# Calculated band gap and electron affinity of films with (010) faces

The table below lists the band gap and electron affinity of 6 films with (010) faces. All values were calculated with PBE+D4 in CP2K 2026.2. Before these calculations, the structures had been relaxed with a different method, PBE.

| crystal | crystal structure | film | band gap (eV) | electron affinity (eV) |
|---|---|---|---|---|
| BiSbO4(010) | Cmmm | 11.2 Å | 0.7 | 5.35 |
| Al4InAs2P3(010) | Cm | 6.0 Å | 0.5 | 5.06 |
| ZnCdHg2S4(010) | Cm | 10.3 Å | 1.1 | 4.71 |
| Al4SbAsP2(010) | Cm | 8.1 Å | 1.1 | 4.30 |
| GaCuAsCl(010) | Cc | 7.9 Å | 1.2 | 3.62 |
| BaS2(010) | C2/c | 9.6 Å | 1.7 | 2.73 |

As a general tendency, the electron affinity and the band gap move in opposite directions: crystals whose electron affinity is larger usually have a smaller band gap. This does not hold for BiSbO4(010) and Al4InAs2P3(010). Although BiSbO4(010) has the larger electron affinity of the two (5.35 eV against 5.06 eV), its band gap is larger, at 0.7 eV against 0.5 eV.